Worked example: band gap and mean nearest-neighbour distance of crystals that contain boron

Consider 10 crystals that contain boron. For each of them, band gap and mean nearest-neighbour distance were calculated with optPBE-vdW, using VASP, and the results are collected in the table.

```json
[
  {"crystal": "MoB", "structure": "I4_1/amd", "band gap (eV)": 0.00, "mean nearest-neighbour distance (Å)": 2.104},
  {"crystal": "AlB2N3", "structure": "P3m1", "band gap (eV)": 3.27, "mean nearest-neighbour distance (Å)": 1.602},
  {"crystal": "BP", "structure": "zinc blende", "band gap (eV)": 1.41, "mean nearest-neighbour distance (Å)": 1.976},
  {"crystal": "BN", "structure": "wurtzite", "band gap (eV)": 5.43, "mean nearest-neighbour distance (Å)": 1.571},
  {"crystal": "SiBPN4", "structure": "R3", "band gap (eV)": 4.23, "mean nearest-neighbour distance (Å)": 1.502},
  {"crystal": "B3SbAsP", "structure": "Cm", "band gap (eV)": 0.77, "mean nearest-neighbour distance (Å)": 2.046},
  {"crystal": "Al2BAs3", "structure": "Imm2", "band gap (eV)": 0.86, "mean nearest-neighbour distance (Å)": 2.247},
  {"crystal": "WB", "structure": "I4_1/amd", "band gap (eV)": 0.00, "mean nearest-neighbour distance (Å)": 2.119},
  {"crystal": "TiB", "structure": "I4_1/amd", "band gap (eV)": 0.00, "mean nearest-neighbour distance (Å)": 2.110},
  {"crystal": "MnB", "structure": "I4_1/amd", "band gap (eV)": 0.00, "mean nearest-neighbour distance (Å)": 1.993}
]
```

The 3 crystals that contain nitrogen have a mean band gap of 4.31 eV. The others average 0.43 eV. Mean nearest-neighbour distance and band gap tend to move in opposite directions here, a larger mean nearest-neighbour distance mostly coming with a smaller band gap. Against the tendency, Al2BAs3 combines a larger mean nearest-neighbour distance than MnB (2.247 Å against 1.993 Å) with a band gap that is larger (0.86 eV against 0.00 eV).